The table below lists the ionisation energy, band gap and mean nearest-neighbour distance of 10 films with (100) faces, all calculated with r2SCAN+D3(BJ) in the unnamed plane-wave code.

| crystal | crystal structure | film | ionisation energy (eV) | band gap (eV) | mean nearest-neighbour distance (Å) |
|---|---|---|---|---|---|
| SrO2(100) | Cmcm | 7.7 Å | 4.305 | 2.959 | 1.82 |
| CdSO4(100) | Pmn2_1 | 16.3 Å | 7.917 | 3.653 | 1.60 |
| LaScO3(100) | Pnma | 11.5 Å | 5.837 | 4.045 | 2.12 |
| ZrTiO4(100) | I-4m2 | 9.7 Å | 6.624 | 2.770 | 1.93 |
| LaSbO4(100) | Pbcn | 8.1 Å | 6.866 | 3.136 | 2.01 |
| ZnO(100) | P4_2/mnm | 5.5 Å | 5.455 | 1.811 | 1.86 |
| ScZrTaO6(100) | P4_2nm | 7.2 Å | 7.902 | 3.866 | 1.96 |
| ThGeO4(100) | I4_1/amd | 10.9 Å | 7.289 | 4.384 | 1.85 |
| NaScZn4N4(100) | P2/m | 17.3 Å | 3.748 | 1.199 | 2.06 |
| Al2GaInN4(100) | I-4 | 11.3 Å | 5.049 | 0.625 | 1.88 |

The ionisation energy and the band gap go roughly hand in hand: a higher ionisation energy usually comes with a larger band gap. The trend does not hold for CdSO4(100) and LaScO3(100). With 7.917 eV, CdSO4(100) has the higher ionisation energy (against 5.837 eV for LaScO3(100)), but its band gap is smaller: 3.653 eV against 4.045 eV. Another case of this kind is ZnO(100) compared with SrO2(100). Although the ionisation energy of ZnO(100) (5.455 eV) is higher than that of SrO2(100) (4.305 eV), the band gap of ZnO(100) (1.811 eV) is smaller than that of SrO2(100) (2.959 eV). The ionisation energy ranges from 3.748 eV for NaScZn4N4(100) to 7.917 eV for CdSO4(100).